**A comparison of crystals of space group R3m that contain sulfur by shear modulus and band gap**

In the table I have put together the shear modulus and band gap of 10 crystals of space group R3m that contain sulfur. I calculated every value myself in VASP 6.6.1 at the PBE level.

```
crystal     shear modulus (GPa)  band gap (eV)
Cd5Se4S                    15.2            0.5
AgSbS2                     15.4            0.4
CuSbSO                     20.4            0.6
VCu3Se3S                   21.6            0.8
Zn4CdTe2S3                 23.1            0.3
TaCu3SeS3                  24.0            1.8
VCu3SeS3                   24.1            0.9
NbCu3SeS3                  24.5            1.6
CrAgS2                     28.6            0.8
ZnBe3Te2S2                 40.9            1.7
```

There is a rough trend in the table. The crystals with a larger band gap usually also have a higher shear modulus. For TaCu3SeS3 and CrAgS2, the relation is reversed. The band gap of TaCu3SeS3 is larger (1.8 eV against 0.8 eV), but its shear modulus is lower (24.0 GPa against 28.6 GPa).